The table below lists the work function and mean nearest-neighbour distance of 8 films with (10-10) faces, all calculated with PBE in GPAW 26.7.0.

```
crystal	crystal structure	film	work function (eV)	mean nearest-neighbour distance (Å)
PdTe2(10-10)	CdI2 type	10.6 Å	4.84	2.6712
InTe(10-10)	NiAs type	15.0 Å	4.60	3.0926
ZrGe(10-10)	–	10 Å, Ge at the surface	4.32	2.7313
Al2Ag(10-10)	–	7 Å, Ag at the surface	4.27	2.8071
TiNbC2(10-10)	R-3m	4.5 Å	4.15	2.0292
Al6Cu2Ru(10-10)	P-3m1	3.5 Å	4.07	2.4365
HfTi2C3(10-10)	P-3m1	8.2 Å	4.04	2.0828
NbN(10-10)	–	8 Å, Nb at the surface	3.57	2.1553
```

There is a rough trend. A larger mean nearest-neighbour distance usually comes with a larger work function. Al2Ag(10-10) and PdTe2(10-10) go against this. Al2Ag(10-10) has the larger mean nearest-neighbour distance of the two (2.8071 Å against 2.6712 Å), yet its work function is smaller: 4.27 eV against 4.84 eV. Of all the crystals here, TiNbC2(10-10) has the smallest mean nearest-neighbour distance, 2.0292 Å, and InTe(10-10) the largest, 3.0926 Å.